## Substitution energy, maximum gap near the Fermi level, change in volume per atom and distance to the site's neighbours across point defects in crystals that contain silicon

Here we have 16 point defects in crystals that contain silicon. For each one, the substitution energy, maximum gap near the Fermi level, change in volume per atom and distance to the site's neighbours were calculated with PBEsol in the unnamed plane-wave code.

\begin{tabular}{lrrrrrr}
\hline
crystal & crystal structure & defect & substitution energy (eV) & max. gap near the Fermi level (eV) & change in volume (\%) & mean distance to neighbours (Å) \\
\hline
Si2GeN4 & Pm & Ce-doped, cell of 42 atoms & 1.939 & 1.5 & 3.95 & 2.1496 \\
Zn4SiSnO8 & F-43m & P-doped, cell of 56 atoms & 5.344 & 0.8 & 2.54 & 2.1915 \\
SiB3 & Imma & Bi-doped, cell of 64 atoms & 2.718 & 1.2 & 2.13 & 2.2017 \\
ZnCu2SiS4 & Pmn2\_1 & Cd-doped, cell of 32 atoms & 0.405 & 1.3 & 1.60 & 2.5000 \\
ZrSiO4 & I4\_1/amd & Ge-doped, cell of 36 atoms & 3.786 & 4.7 & 1.30 & 1.7340 \\
BeSiN2 & Pna2\_1 & Ge-doped, cell of 32 atoms & 2.500 & 4.9 & 1.23 & 1.8426 \\
SiGe5N8 & Pm & C-doped, cell of 28 atoms & 2.804 & 1.0 & 1.20 & 1.8914 \\
ZnCu2SiSe4 & I-4 & Al-doped, cell of 32 atoms & 0.780 & 0.5 & 1.13 & 2.4271 \\
Ca2SiO4 & I4/mmm & H-doped, cell of 35 atoms & 6.610 & 4.2 & 1.01 & 1.8315 \\
La2Si2O7 & P2\_1/m & N-doped, cell of 44 atoms & 5.601 & 3.6 & 0.89 & 1.7143 \\
SiGe & P-6m2 & Sb-doped, +0.8\% biaxial strain in the (0001) plane, cell of 36 atoms & 0.833 & 0.3 & 0.56 & 2.6003 \\
HfSiC2 & P6\_3mc & Ga-doped, +0.8\% biaxial strain in the (0001) plane, cell of 32 atoms & 1.689 & 1.1 & 0.26 & 2.0880 \\
In2Si2O7 & Fd-3m & H-doped, cell of 44 atoms & 5.175 & 2.3 & 0.02 & 2.0154 \\
ZnSiN2 & I-42d & Al-doped, cell of 32 atoms & 0.150 & 3.0 & -0.07 & 1.9432 \\
SiGeSnN4 & Pm & In-doped, cell of 28 atoms & 1.513 & 1.6 & -0.21 & 2.0629 \\
Mg2SiO4 & P-3m1 & B-doped, cell of 42 atoms & 3.854 & 4.5 & -1.50 & 1.4977 \\
\hline
\end{tabular}

- In the table, Ge-doped BeSiN2 has the largest maximum gap near the Fermi level. That value is 4.9 eV. At the other end sits Sb-doped SiGe, with 0.3 eV.
- The maximum gap near the Fermi level and the distance to the site's neighbours tend to go opposite ways. A larger maximum gap near the Fermi level usually comes with a smaller distance to the site's neighbours. There can be exceptions.
- Not every pair follows this. For Ce-doped Si2GeN4, the maximum gap near the Fermi level is 1.5 eV, above the 1.0 eV of C-doped SiGe5N8. But the distance to the site's neighbours of Ce-doped Si2GeN4 is 2.1496 Å, which is larger than the 1.8914 Å of C-doped SiGe5N8.

All defects are taken as neutral. The energies refer to atoms exchanged with the pure elements.